We calculate the densities of states near the Fermi level of 14 crystals that contain titanium with PBEsol in GPAW, and the table below gives the results. Before these calculations, PBE relaxes all crystal structures. The mean atomic mass does not come from the calculations: it follows from the formula.

| crystal | structure | DOS within 0.2 eV of the Fermi level (states/eV per atom) | mean atomic mass (u) |
|---|---|---|---|
| LaLu2TiO6 | P3m1 | 0.20 | 63.27 |
| TiNb | Cmmm | 1.72 | 70.39 |
| TiMo3N4 | P-6m2 | 0.45 | 48.97 |
| TiTaSiGe | Pmmm | 0.48 | 82.38 |
| Sr2TiNbO6 | P4/mmm | 0.20 | 41.20 |
| ZrTiW2Si4 | Pm | 0.66 | 77.39 |
| BaSrTiRuO6 | P4mm | 0.40 | 46.99 |
| Ti3VCN3 | Amm2 | 0.43 | 31.07 |
| Zr2TiC3 | P-3m1 | 0.16 | 44.39 |
| Ti3MoSi4 | Pm | 0.61 | 43.99 |
| CeTi2Ga2Sb | P4mm | 1.66 | 82.84 |
| HfTi4N5 | Immm | 0.41 | 44.00 |
| TiSb | P6_3/mmc | 0.68 | 84.81 |
| ZrTi2Sn2Pb2 | Fmmm | 0.81 | 119.83 |

TiNb has the highest density of states near the Fermi level in the table, 1.72 states/eV per atom, and Zr2TiC3 has the lowest density of states near the Fermi level, 0.16 states/eV per atom. Crystals with a higher mean atomic mass mostly have a higher density of states near the Fermi level as well. LaLu2TiO6 and Ti3MoSi4 go against this tendency. The mean atomic mass of LaLu2TiO6 is higher (63.27 u against 43.99 u), yet its density of states near the Fermi level is lower (0.20 states/eV per atom against 0.61 states/eV per atom). The comparison of Zr2TiC3 with Ti3VCN3 gives a further exception. Although Zr2TiC3 has the higher mean atomic mass, with 44.39 u against 31.07 u, its density of states near the Fermi level (0.16 states/eV per atom) is lower than the value for Ti3VCN3 (0.43 states/eV per atom). Among the crystals that contain oxygen, 3 in all, the mean density of states near the Fermi level is 0.27 states/eV per atom. For the rest it is 0.73 states/eV per atom. With almost equal mean atomic mass, 82.38 u for TiTaSiGe and 82.84 u for CeTi2Ga2Sb, the two crystals still differ clearly in density of states near the Fermi level (0.48 states/eV per atom and 1.66 states/eV per atom).